## Crystals that contain ruthenium and their calculated maximum zone-centre phonon frequency without LO shift, minimum optical phonon frequency and density

The table below lists the maximum zone-centre phonon frequency without LO shift, minimum optical phonon frequency and density of 12 crystals that contain ruthenium, which we calculate with PET-OMAD-S in UPET.

| crystal | structure | max. phonon at Γ, no LO shift (cm⁻¹) | min. optical phonon at Γ (cm⁻¹) | density (g/cm³) |
|---|---|---|---|---|
| AlCu2Ru | Heusler | 275.3 | 181.93 | 8.492 |
| TiNbRu2 | Heusler | 238.1 | 180.23 | 9.591 |
| LuRu2Sn | Heusler | 172.1 | 148.21 | 12.237 |
| HfAl2Ru | F-43m | 317.1 | 133.95 | 8.864 |
| PdRuO2 | R-3m | 662.0 | 122.92 | 8.948 |
| RuAs2 | Pnnm | 298.0 | 121.70 | 8.361 |
| Ta2PtRu | I4/mmm | 202.2 | 118.09 | 17.425 |
| LaRu2Si2 | I4/mmm | 380.8 | 106.93 | 7.590 |
| AlAgRuW | F-43m | 268.6 | 102.70 | 11.677 |
| Nb3Ru2N5 | R-3m | 610.3 | 68.51 | 9.067 |
| RuWMo2 | Heusler | 183.1 | 66.53 | 13.157 |
| TaNb2Ru3 | P4/mmm | 220.3 | 49.05 | 11.967 |

The maximum zone-centre phonon frequency without LO shift ranges from 172.1 cm⁻¹ for LuRu2Sn to 662.0 cm⁻¹ for PdRuO2. On the whole, the maximum zone-centre phonon frequency without LO shift falls as the density rises, with some exceptions. Compared with RuAs2, PdRuO2 has a higher density, 8.948 g/cm³ against 8.361 g/cm³, but a maximum zone-centre phonon frequency without LO shift that is higher, 662.0 cm⁻¹ against 298.0 cm⁻¹.